### Calculated minimum optical phonon frequency, formation energy, maximum zone-centre phonon frequency without LO shift and mean nearest-neighbour distance for crystals that contain boron

We calculated minimum optical phonon frequency, formation energy, maximum zone-centre phonon frequency without LO shift and mean nearest-neighbour distance for 10 crystals that contain boron. The method was r2SCAN, and the program was VASP 6.6.1.

```
crystal    structure  min. optical phonon at Γ (cm⁻¹)  formation energy (eV/atom)  max. phonon at Γ, no LO shift (cm⁻¹)  mean nearest-neighbour distance (Å)
Ga2BSbAs2       P3m1                            61.85                      -0.155                                   608                                 2.30
AlBSb2           R3m                            63.22                       0.249                                   554                                 2.40
BSbP2           P3m1                            77.34                       0.121                                   789                                 2.10
InBN2           P3m1                           119.47                       0.035                                  1148                                 1.71
B3SbAsP           Cm                           154.94                      -0.028                                   763                                 2.03
InBO3           R-3c                           155.93                      -2.314                                  1226                                 1.54
RhB        NiAs type                           210.06                      -0.431                                   564                                 2.13
BPO4             I-4                           237.32                      -2.531                                  1129                                 1.47
B3PN2           Imm2                           385.01                      -0.596                                  1012                                 1.64
ZrB2          P6/mmm                           453.92                      -1.067                                   772                                 2.07
```

The highest formation energy belongs to AlBSb2. The lowest belongs to BPO4. Sorting by the formation energy roughly sorts the crystals by the minimum optical phonon frequency in reverse. BSbP2 and Ga2BSbAs2 go against the tendency. The formation energy is higher for BSbP2, at 0.121 eV/atom against -0.155 eV/atom. Its minimum optical phonon frequency is still higher, at 77.34 cm⁻¹ against 61.85 cm⁻¹. For the 4 crystals that contain antimony, the mean formation energy is 0.047 eV/atom. For the rest it is -1.151 eV/atom.